Each of the 12 crystals that contain arsenic in the table was calculated with PBEsol in VASP, and the columns give the effective electron mass and extinction coefficient at 589 nm that came out.

```
crystal       structure  electron mass (mₑ)  extinction coefficient at 589 nm
Al2AsN               Cm                0.19                              0.17
BaHfAs2O8         P-3m1                0.47                              0.00
Ba2TaAsO6         Fm-3m                0.67                              0.01
ZnBeSi2As4        I-42m                0.16                              0.63
Ba3AsPS8           P3m1                0.36                              0.11
GaAs           wurtzite                0.03                              0.64
Al6AsN5            P31m                0.26                              0.00
Mg2SiSnAs4          I-4                0.09                              1.43
AlAs           wurtzite                0.30                              0.09
BAs         zinc blende                0.29                              0.00
Al6As5N            P31m                0.13                              0.11
CsMg4AsN2        P4/mmm                0.11                              0.28
```

There is a tendency in the table: a larger effective electron mass mostly comes with a lower extinction coefficient at 589 nm. The tendency does not hold for Ba3AsPS8 and Al6AsN5. The effective electron mass of Ba3AsPS8 is larger, 0.36 mₑ compared with 0.26 mₑ, but its extinction coefficient at 589 nm, 0.11, is higher than that of Al6AsN5, 0.00.